# Crystals that contain aluminium: maximum instantaneous d-shell moment and quasiparticle mass enhancement

Here are 21 crystals that contain aluminium with their maximum instantaneous d-shell moment and quasiparticle mass enhancement. These values come from PBEsol+DMFT calculations run in w2dynamics. The crystal structures were relaxed beforehand with PBEsol, not with the method used for these values. The calculations assume a paramagnet at 600 K.

| crystal | max. instantaneous moment of a d shell (μB) | mass enhancement |
|---|---|---|
| Zr3Al3Ag2Pd (P-62m) | 0.776 | 1.001 |
| HfAlPd2 (Heusler) | 0.784 | 1.014 |
| HfAlPd2 (I4/mmm) | 0.786 | 1.014 |
| Al3Pd5 (Cmmm) | 0.690 | 1.019 |
| Zr3Al3PdRh2 (P-62m) | 1.224 | 1.020 |
| Al2Ni (Immm) | 0.964 | 1.099 |
| AlNiCuIr (Pmmm) | 0.959 | 1.167 |
| TaAlCoIr (P4mm) | 1.402 | 1.170 |
| MnAl2Si (P6_3/mmc) | 1.825 | 1.259 |
| Al3Ni4 (I4/mmm) | 0.962 | 1.293 |
| Al2PtMo (P4/mmm) | 1.792 | 1.315 |
| V2ZnAl5 (Cmmm) | 1.932 | 1.379 |
| Al3Fe2 (I4/mmm) | 1.625 | 1.450 |
| Al7Co3Ni2Pt2 (P2/m) | 1.347 | 1.500 |
| Al4Co3Ni2Ru3 (P2/m) | 1.463 | 1.534 |
| AlCoNiIr (Pmmm) | 1.567 | 1.750 |
| AlCo3 (Cu3Au type) | 1.504 | 1.972 |
| Al3Co4 (I4/mmm) | 1.497 | 2.351 |
| Ti2MnAl2FePt2 (P-4m2) | 1.861 | 2.453 |
| Al3Fe4 (I4/mmm) | 2.099 | 2.983 |
| Mn6AlGa (P4/mmm) | 2.455 | 3.410 |

In this set, Mn6AlGa has the largest maximum instantaneous d-shell moment, 2.455 μB, and Al3Pd5 the smallest, 0.690 μB. There is a general tendency for the maximum instantaneous d-shell moment to be larger when the quasiparticle mass enhancement is larger, but it is a tendency, not a strict rule. For Al4Co3Ni2Ru3 and MnAl2Si, the quasiparticle mass enhancement is 1.534 and 1.259, and the maximum instantaneous d-shell moment is 1.463 μB and 1.825 μB. Here the crystal with the larger quasiparticle mass enhancement has the smaller maximum instantaneous d-shell moment, against the tendency. The mean maximum instantaneous d-shell moment is 2.047 μB for the 3 crystals that contain manganese and 1.298 μB for all the others.